Computed mean nearest-neighbour distance and minimum direct gap for a set of films that contain lutetium

Calculated mean nearest-neighbour distance and minimum direct gap are given below for 7 films that contain lutetium. All values were obtained with PBE using the unnamed plane-wave code.

<table>
<tr><th>crystal</th><th>crystal structure</th><th>film</th><th>mean nearest-neighbour distance (Å)</th><th>minimum direct gap (eV)</th></tr>
<tr><td>Lu2Si3N4O3(100)</td><td>P-42_1m</td><td>7.6 Å</td><td>1.7312</td><td>1.261</td></tr>
<tr><td>NaLuSeS(110)</td><td>I4_1md</td><td>11.9 Å</td><td>2.6709</td><td>2.199</td></tr>
<tr><td>LuVO4(110)</td><td>I4_1/amd</td><td>5.0 Å</td><td>1.8000</td><td>3.017</td></tr>
<tr><td>LuGaO3(11-20)</td><td>R3c</td><td>8.1 Å</td><td>1.9431</td><td>2.414</td></tr>
<tr><td>RbLuSO(11-20)</td><td>R3m</td><td>5.5 Å</td><td>2.4331</td><td>1.981</td></tr>
<tr><td>LuYSe2F2(11-20)</td><td>R-3m</td><td>8.1 Å</td><td>2.4484</td><td>2.403</td></tr>
<tr><td>Na5La3Lu2O10(110)</td><td>–</td><td>8 Å, Lu at the surface</td><td>2.2333</td><td>2.000</td></tr>
</table>

In terms of mean nearest-neighbour distance, NaLuSeS(110) comes top with 2.6709 Å and Lu2Si3N4O3(100) bottom with 1.7312 Å. Knowing the minimum direct gap of a crystal in this set gives little indication of its mean nearest-neighbour distance.